Using VASP and PBE, the volume per atom and density were calculated for 19 crystals of two elements, as listed in the table below. Unlike the other columns, the mean atomic mass is not computed but simply read off from the formula.

| crystal | structure | volume per atom (Å³) | mean atomic mass (u) | density (g/cm³) |
|---|---|---|---|---|
| SrCl2 | P-6m2 | 38.36 | 52.8 | 2.29 |
| NaY | Pmma | 33.66 | 55.9 | 2.76 |
| Si3Cl2 | P-6m2 | 22.65 | 31.0 | 2.27 |
| Zn3O | P6_3/mmc | 14.53 | 53.0 | 6.06 |
| Bi2Te3 | C2/m | 36.72 | 160.2 | 7.24 |
| CdTe | P4/nmm | 38.88 | 120.0 | 5.12 |
| Si4O | I-43m | 15.45 | 25.7 | 2.76 |
| NaI | CsCl type | 33.64 | 74.9 | 3.70 |
| KF | P-1 | 17.31 | 29.0 | 2.79 |
| RePb | Fd-3m | 19.98 | 196.7 | 16.35 |
| Hf2As3 | P4/mbm | 19.38 | 116.3 | 9.97 |
| TaHg | P-3m1 | 20.14 | 190.8 | 15.73 |
| MgH2 | P-1 | 13.73 | 8.8 | 1.06 |
| BaTe | Pmc2_1 | 44.72 | 132.5 | 4.92 |
| Nb3C2 | Pm-3m | 14.54 | 60.5 | 6.92 |
| As2F | cubic Laves | 17.55 | 56.3 | 5.32 |
| CsIr2 | cubic Laves | 21.57 | 172.5 | 13.28 |
| V2W | R-3m | 14.91 | 95.2 | 10.61 |
| Ga2O3 | R-3c | 10.10 | 37.5 | 6.16 |

- The density ranges from 1.06 g/cm³ for MgH2 up to 16.35 g/cm³ for RePb.
- In general, where the mean atomic mass is higher, the density is higher too, with some exceptions.
- NaI and Ga2O3 go against this: NaI has a mean atomic mass of 74.9 u and Ga2O3 one of 37.5 u, but the density is 3.70 g/cm³ for NaI and 6.16 g/cm³ for Ga2O3, so that of NaI is lower.
- Why is NaI less dense than Ga2O3 when its atoms are heavier? Its volume per atom is larger, 33.64 Å³ against 10.10 Å³. Density equals mean atomic mass divided by volume per atom, so the extra room is enough to give NaI the lower value.